Using PySCF and RPBE, we calculated the band gaps for 7 crystals of two elements, and the table shows the results. The structures themselves were not relaxed in these calculations. That step had been done earlier with PBEsol. The mean atomic mass is simply worked out from the formula, not calculated like the other properties.

```
crystal  structure  mean atomic mass (u)  band gap (eV)
SiO2        P6_322                 20.03           7.04
CO2         P6_322                 14.67           5.83
GeO2        P6_322                 34.88           3.31
TlCl          Cmcm                119.91           2.39
SnO2        P6_322                 50.24           2.06
CeO2      fluorite                 57.37           1.93
Ta3C2     P6_3/mmc                113.37           0.00
```

Of all the crystals here, SiO2 has the largest band gap (7.04 eV) and Ta3C2 the smallest (0.00 eV). Here band gap and mean atomic mass pull in opposite directions. Where the band gap is larger, the mean atomic mass is usually lower.

Not every crystal fits. TlCl has a band gap of 2.39 eV and CeO2 one of 1.93 eV, so the band gap of TlCl is larger. Yet the mean atomic mass of TlCl is higher: 119.91 u against 57.37 u. Swap one element for the next one down its group and the band gap changes, but not always in the same direction: CO2 5.83 eV, SiO2 7.04 eV, GeO2 3.31 eV, SnO2 2.06 eV.